Table of Fermi velocity and net spin moment per atom for crystals of three elements

I ran LDA calculations in VASP 6.6.1 for 10 crystals of three elements, and the table collects their Fermi velocity and net spin moment per atom. Before these calculations, the structures had been relaxed with PBE.

| crystal | mean Fermi velocity (×10⁵ m/s) | net moment per atom (μB) |
|---|---|---|
| VMoN2 (P4/mmm) | 3.74 | 0.000 |
| CoNiSi2 (Pmm2) | 3.22 | 0.018 |
| VWN2 (P4/mmm) | 4.09 | 0.059 |
| TiFe2Mo (P4/mmm) | 2.70 | 0.402 |
| TiCrN2 (P4/mmm) | 3.97 | 0.584 |
| CrAgSe2 (R-3m) | 2.80 | 0.751 |
| MnCoS2 (R-3m) | 2.83 | 1.124 |
| MnCdO2 (R-3m) | 2.33 | 1.238 |
| FeCoPd2 (Pmmm) | 2.51 | 1.374 |
| MnCoNi2 (F-43m) | 1.36 | 1.398 |

Of all entries, VWN2 has the highest Fermi velocity, at 4.09 ×10⁵ m/s, and MnCoNi2 has the lowest, at 1.36 ×10⁵ m/s. I see a general tendency for a higher Fermi velocity to go with a smaller net spin moment per atom. One exception is VWN2: its Fermi velocity is higher than that of VMoN2 (4.09 ×10⁵ m/s against 3.74 ×10⁵ m/s), yet its net spin moment per atom is larger (0.059 μB against 0.000 μB). The 3 crystals that contain nitrogen have a mean Fermi velocity of 3.93 ×10⁵ m/s. The others average 2.54 ×10⁵ m/s.